**Calculated distance to the site's neighbours and change in volume per atom for point defects in crystals that contain germanium**

The following distance to the site's neighbours and change in volume per atom values were obtained from UPET calculations with PET-OMat-S. The set comprised 19 point defects in crystals that contain germanium.

| crystal | crystal structure | defect | mean distance to neighbours (Å) | change in volume (%) |
|---|---|---|---|---|
| SiGeO4 | Cc | 25% Al | 1.75 | 4.214 |
| ZrTiGe2O8 | Immm | Bi-doped, cell of 36 atoms | 2.21 | 4.128 |
| Si2Ge | C2/m | Bi-doped, cell of 24 atoms | 2.67 | 3.034 |
| PdIrGe | P4/nmm | Pb-doped, cell of 24 atoms | 2.71 | 2.409 |
| Hf2SiGeO8 | I-4 | In-doped, cell of 24 atoms | 2.30 | 2.213 |
| Mg2SiGeN4 | P2_1 | Fe-doped, cell of 32 atoms | 1.92 | 1.770 |
| SrLi2HfGe2 | P-62m | Bi-doped, cell of 36 atoms | 2.77 | 1.682 |
| Si15Ge | P3m1 | Mg-doped, cell of 48 atoms | 2.58 | 1.275 |
| Mo3Ge | Pm-3n | In-doped, cell of 32 atoms | 2.83 | 1.203 |
| GeSnO4 | I-4m2 | In-doped, cell of 30 atoms | 2.14 | 0.978 |
| Si2Ge13Sn | P3m1 | In-doped, cell of 48 atoms | 2.70 | 0.769 |
| Sr2TiGeO6 | Fm-3m | N-doped, cell of 40 atoms | 1.88 | 0.640 |
| Si6Ge5C | Cm | Ga-doped, cell of 36 atoms | 2.42 | 0.595 |
| Zr3Ge3N8 | C2 | Ga-doped, cell of 28 atoms | 2.04 | 0.591 |
| Ti2Pt2SiGe | P-4m2 | Ir-doped, cell of 24 atoms | 2.54 | 0.025 |
| WMoSi2Ge2 | P4mm | 25% Ga | 2.69 | 0.004 |
| ZrGeTe | P4/nmm | 25% Hf | 2.96 | -0.374 |
| ZnGeH6 | R-3 | Li-doped, cell of 32 atoms | 1.88 | -0.473 |
| Si3Ge | Pmma | 12.5% P | 2.36 | -1.030 |

The distance to the site's neighbours and the change in volume per atom appeared unrelated for this set. Similar distance to the site's neighbours did not mean similar change in volume per atom here: Bi-doped Si2Ge and WMoSi2Ge2 with 25% Ga had 2.67 Å and 2.69 Å, but 3.034 % and 0.004 %. The 5 crystals that contain oxygen had a mean distance to the site's neighbours of 2.06 Å, the others one of 2.50 Å.